### Band gap, density and mean nearest-neighbour distance of crystals that contain cadmium

The table lists band gap, density and mean nearest-neighbour distance for 10 crystals that contain cadmium, calculated with SOGGA in VASP 6.6.1. The mean atomic mass in the table comes from the formula of each crystal rather than from the calculations.

```json
[
  {"crystal": "Zn3CdSeS3", "structure": "R3m", "band gap (eV)": 1.47, "density (g/cm³)": 4.8, "mean nearest-neighbour distance (Å)": 2.36, "mean atomic mass (u)": 60},
  {"crystal": "MgCdSe2", "structure": "Cm", "band gap (eV)": 1.45, "density (g/cm³)": 4.5, "mean nearest-neighbour distance (Å)": 2.58, "mean atomic mass (u)": 74},
  {"crystal": "Zn2CdSeS2", "structure": "I-4m2", "band gap (eV)": 1.29, "density (g/cm³)": 4.9, "mean nearest-neighbour distance (Å)": 2.38, "mean atomic mass (u)": 64},
  {"crystal": "CdGeP2", "structure": "I-42d", "band gap (eV)": 0.95, "density (g/cm³)": 4.7, "mean nearest-neighbour distance (Å)": 2.38, "mean atomic mass (u)": 62},
  {"crystal": "Cd3Se2S", "structure": "P3m1", "band gap (eV)": 0.61, "density (g/cm³)": 5.4, "mean nearest-neighbour distance (Å)": 2.58, "mean atomic mass (u)": 88},
  {"crystal": "CdSe", "structure": "zinc blende", "band gap (eV)": 0.52, "density (g/cm³)": 5.7, "mean nearest-neighbour distance (Å)": 2.63, "mean atomic mass (u)": 96},
  {"crystal": "CdGeAsP", "structure": "I2_12_12_1", "band gap (eV)": 0.36, "density (g/cm³)": 5.2, "mean nearest-neighbour distance (Å)": 2.41, "mean atomic mass (u)": 73},
  {"crystal": "Cd2Pt", "structure": "antifluorite", "band gap (eV)": 0.00, "density (g/cm³)": 11.1, "mean nearest-neighbour distance (Å)": 2.73, "mean atomic mass (u)": 140},
  {"crystal": "CdCu4HgSn2Te8", "structure": "Amm2", "band gap (eV)": 0.00, "density (g/cm³)": 6.5, "mean nearest-neighbour distance (Å)": 2.60, "mean atomic mass (u)": 114},
  {"crystal": "CdCoO2", "structure": "P4/nmm", "band gap (eV)": 0.00, "density (g/cm³)": 7.5, "mean nearest-neighbour distance (Å)": 2.05, "mean atomic mass (u)": 51}
]
```

Averaged over the 5 crystals that contain selenium, the band gap is 1.07 eV, while the remaining crystals average 0.26 eV. There is a general tendency for a larger band gap to go with a lower density. The comparison of Zn3CdSeS3 with MgCdSe2 runs against the tendency: the band gap of Zn3CdSeS3 is larger (1.47 eV against 1.45 eV), whereas its density is higher (4.8 g/cm³ against 4.5 g/cm³).